**Point defects in crystals that contain magnesium: maximum atomic spin moment and gap between filled and empty levels**

For 9 point defects in crystals that contain magnesium, the table gives the maximum atomic spin moment and gap between filled and empty levels as calculated with r2SCAN using the unnamed code.

```
crystal	crystal structure	defect	max. spin moment of an atom (μB)	gap between filled and empty levels (eV)
MgSe	zinc blende	middle pair of Mn dopants, cell of 54 atoms	4.5	2.84
MgS	P3m1	Mg vacancy (site 3 of 8), cell of 63 atoms	0.4	0.43
Mg2ZnO3	P-3m1	Na-doped, cell of 24 atoms	0.2	0.00
Mg2ZnHgO4	Amm2	Zn vacancy, cell of 31 atoms	0.3	0.16
MgNiO3	R-3	O vacancy, cell of 39 atoms	0.8	0.87
MgZnW2O8	P2	W vacancy (site 2 of 2), cell of 23 atoms	1.2	0.00
Mg2Zn3S5	R3m	Zn vacancy (site 2 of 3), cell of 29 atoms	0.3	0.00
MgPSe3	–	12.5% Si, sheet	0.1	0.00
KMgF3	cubic perovskite	Mg vacancy, cell of 39 atoms	0.2	0.00
```

Where the maximum atomic spin moment is larger, the gap between filled and empty levels is usually larger as well. The W vacancy in MgZnW2O8 runs against this: its maximum atomic spin moment is larger than that of the Zn vacancy in Mg2ZnHgO4 (1.2 μB against 0.3 μB), yet its gap between filled and empty levels is smaller (0.00 eV against 0.16 eV). The largest maximum atomic spin moment is found for MgSe (middle pair of Mn dopants) and the smallest for MgPSe3 with 12.5% Si, with 4.5 μB and 0.1 μB.